**Transverse speed of sound, Poisson's ratio and bulk modulus across crystals of space group Pm**

For 14 crystals of space group Pm, the table gives the transverse speed of sound, Poisson's ratio and bulk modulus as calculated with PET-OMat-S in UPET.

| crystal | transverse speed of sound (km/s) | Poisson's ratio | bulk modulus (GPa) |
|---|---|---|---|
| TiPt7Si5Ge3 | 2.0 | 0.36 | 147 |
| Zr3NiSi4 | 2.9 | 0.32 | 115 |
| Ni2Cu3Ag | 2.4 | 0.34 | 149 |
| Ta5Nb2WC6 | 2.9 | 0.33 | 268 |
| Al4Ga2Sb3As2P | 2.8 | 0.25 | 56 |
| Nb2Mo2SeS5 | 3.0 | 0.23 | 80 |
| ZrTi3Si3Ge | 3.9 | 0.26 | 138 |
| Cd10Te3Se5S2 | 1.7 | 0.34 | 42 |
| AlGa3SbAs3 | 2.7 | 0.24 | 55 |
| AlGa3InSb5 | 2.2 | 0.25 | 41 |
| Mn3AuIrMo3 | 2.7 | 0.33 | 243 |
| CoNiRhRu | 3.1 | 0.29 | 220 |
| Pt4SiGe3 | 1.9 | 0.36 | 149 |
| Bi3Sb | 1.3 | 0.36 | 48 |

- For the 3 crystals that contain gallium, we find a mean Poisson's ratio of 0.25. The remaining crystals average 0.32.
- Crystals with a higher transverse speed of sound tend to have a lower Poisson's ratio, although the trend is not strict.
- Ta5Nb2WC6 departs from this trend: its transverse speed of sound is higher than that of AlGa3InSb5 (2.9 km/s against 2.2 km/s), yet its Poisson's ratio is higher (0.33 against 0.25).